Calculated density of states near the Fermi level and density for crystals of space group P3m1

Below are 9 crystals of space group P3m1 with their density of states near the Fermi level and density, each calculated with r2SCAN using VASP.

| crystal | DOS within 0.2 eV of the Fermi level (states/eV per atom) | density (g/cm³) |
|---|---|---|
| GaInSbP | 0.11 | 5.110 |
| Si5Pb | 0.10 | 4.206 |
| Ge5Sn2C | 0.08 | 5.656 |
| ZrNbWC3 | 0.34 | 9.764 |
| TiMo3CN3 | 0.31 | 8.021 |
| SiGe3Pb2 | 0.12 | 6.452 |
| Hf2AlCu | 0.56 | 10.147 |
| InCuAu2Sn | 0.30 | 11.514 |
| ZrCr2MoN4 | 0.36 | 7.072 |

Hf2AlCu has the highest density of states near the Fermi level in the table (0.56 states/eV per atom), and Ge5Sn2C has the lowest (0.08 states/eV per atom). Crystals with a higher density mostly have a higher density of states near the Fermi level. Compare InCuAu2Sn and ZrCr2MoN4: the density is 11.514 g/cm³ against 7.072 g/cm³, the density of states near the Fermi level 0.30 states/eV per atom against 0.36 states/eV per atom, so InCuAu2Sn combines a higher density with a density of states near the Fermi level that is lower.